**A survey of crystals of space group Pmm2 that contain oxygen: computed minimum direct gaps**

Calculations with GPAW 26.7.0 at the HSE06@PBE level supply the minimum direct gaps of the 16 crystals of space group Pmm2 that contain oxygen assembled in the table. The structures had been optimised beforehand with PBEsol, a different method from that of the present calculations. The column of mean atomic masses derives from the formulas and not from the calculations.

| crystal | minimum direct gap (eV) | mean atomic mass (u) |
|---|---|---|
| Zr2GaAuO6 | 1.71 | 54.51 |
| SrTaNO2 | 2.15 | 62.91 |
| Zr2GeSnO8 | 2.28 | 41.81 |
| LiHf2GaO6 | 3.35 | 52.96 |
| Ba2NbBiO6 | 3.37 | 67.25 |
| ZrSiGe2O6 | 3.44 | 36.06 |
| Ta3SbO10 | 3.47 | 58.90 |
| K2TaNbO6 | 3.87 | 44.80 |
| Nb2O5 | 3.96 | 37.97 |
| Li2TaNbO6 | 3.97 | 38.37 |
| Sr3ZrSn2O9 | 4.03 | 49.03 |
| KLiTa2O6 | 4.16 | 50.39 |
| RbLiTa2O6 | 4.16 | 55.03 |
| NaLiTa2O6 | 4.20 | 48.78 |
| Ta2O5 | 4.47 | 63.13 |
| CsLiTa2O6 | 5.38 | 59.77 |

The minimum direct gap spans the range from 1.71 eV for Zr2GaAuO6 to 5.38 eV for CsLiTa2O6. No consistent connection between the minimum direct gap and the mean atomic mass emerges from these data. Those 4 crystals in the table that contain zirconium show a mean minimum direct gap of 2.87 eV, the rest one of 3.88 eV.

Whether all of these crystals can be made is not something calculations of this kind can settle, and some of them exist only on paper.